We consider 9 crystals of space group P31m. Their band gaps, given in the table, are results of LDA calculations carried out in CP2K. The structures on which these results rest had been relaxed with PBEsol beforehand. The mean atomic mass requires no calculation of the kind described above, since it is fixed by the formula.

| crystal | mean atomic mass (u) | band gap (eV) |
|---|---|---|
| Hg3SeS2 | 124.14 | 0.0 |
| Sc5AlN6 | 27.98 | 0.6 |
| Sc2Al3InN6 | 30.81 | 2.7 |
| Mg2Zn9SnO12 | 39.49 | 0.4 |
| ScGa3In2N6 | 47.32 | 1.5 |
| MgZn9Sn2O12 | 43.42 | 0.0 |
| YSc3In2B3N9 | 33.99 | 1.9 |
| YSc3Al3In2N9 | 36.69 | 1.5 |
| Al3Tl3SbAs2P3 | 88.22 | 0.0 |

A general tendency may be observed here: the higher the mean atomic mass, the smaller, as a rule, the band gap. Consider, as a counterexample, ScGa3In2N6 and Mg2Zn9SnO12. The mean atomic mass is 47.32 u for ScGa3In2N6 and 39.49 u for Mg2Zn9SnO12, whereas the band gap is 1.5 eV and 0.4 eV, so the band gap of ScGa3In2N6 is larger despite its higher mean atomic mass. The 4 crystals that contain indium have a mean band gap of 1.9 eV, the others one of 0.2 eV.